**Crystals that contain carbon: mean nearest-neighbour distance, density, bulk modulus and Young's modulus**

Table lists 10 crystals that contain carbon with mean nearest-neighbour distance, density, bulk modulus and Young's modulus, calculated with PET-OMat-S in UPET.

| crystal | structure | mean nearest-neighbour distance (Å) | density (g/cm³) | bulk modulus (GPa) | Young's modulus (GPa) |
|---|---|---|---|---|---|
| Zr5CN4 | R-3m | 2.2994 | 7.056 | 232.03 | 342.79 |
| YNi2P2C | I4/mmm | 2.0359 | 5.756 | 160.92 | 151.62 |
| Ti2SiC | Pmn2_1 | 2.1823 | 4.592 | 159.51 | 227.64 |
| HfNbC2 | Fmmm | 2.2739 | 10.281 | 257.36 | 425.84 |
| Sc6AlGaC2 | P4/mmm | 2.4331 | 3.563 | 97.95 | 191.26 |
| Ta2Nb2CN2 | I-4m2 | 2.1919 | 11.372 | 288.03 | 438.38 |
| Ni2BC | C2/m | 1.7782 | 7.073 | 216.35 | 190.90 |
| Co2Ir2C | P4/mmm | 2.1005 | 14.465 | 233.88 | 205.00 |
| Mg2CdC3N6 | C2/m | 1.4964 | 3.243 | 90.36 | 88.04 |
| RbTi2PC | P4mm | 2.3763 | 3.142 | 48.45 | 44.32 |

- Where the bulk modulus is higher, the density is mostly higher too.
- Zr5CN4 and Ni2BC go against the trend. Bulk modulus: 232.03 GPa and 216.35 GPa. Density: 7.056 g/cm³ and 7.073 g/cm³, so the density of Zr5CN4 is lower.
- Co2Ir2C has the highest density in the table, 14.465 g/cm³. RbTi2PC has the lowest, 3.142 g/cm³.